Calculations with PBEsol in GPAW have given us the minimum direct gaps of 9 crystals that contain oxygen, which are set out in the table below. The structures used here were relaxed beforehand with HSE06. We list the mean atomic mass only for reference, since it follows from the chemical formula and not from the calculations.

```
crystal   structure  mean atomic mass (u)  minimum direct gap (eV)
GaBiSeO6       P312                    50                     1.84
ZrSiO4        F-43m                    31                     5.07
SiGeO4        F-43m                    27                     4.45
GaWBiO6        P312                    62                     1.66
NbAlO4     P2_12_12                    31                     2.46
TiSiO4        F-43m                    23                     4.25
SiPbO4        F-43m                    50                     1.02
GaHO2          Pnma                    26                     3.55
ZrGe2O6       P-31m                    37                     3.52
```

On the whole, crystals with a higher mean atomic mass tend to have a smaller minimum direct gap, although the trend is not without exceptions. Against this trend, ZrSiO4 combines a higher mean atomic mass than GaHO2 (31 u versus 26 u) with a minimum direct gap that is larger (5.07 eV versus 3.55 eV). The minimum direct gap ranges from 1.02 eV for SiPbO4 up to 5.07 eV for ZrSiO4.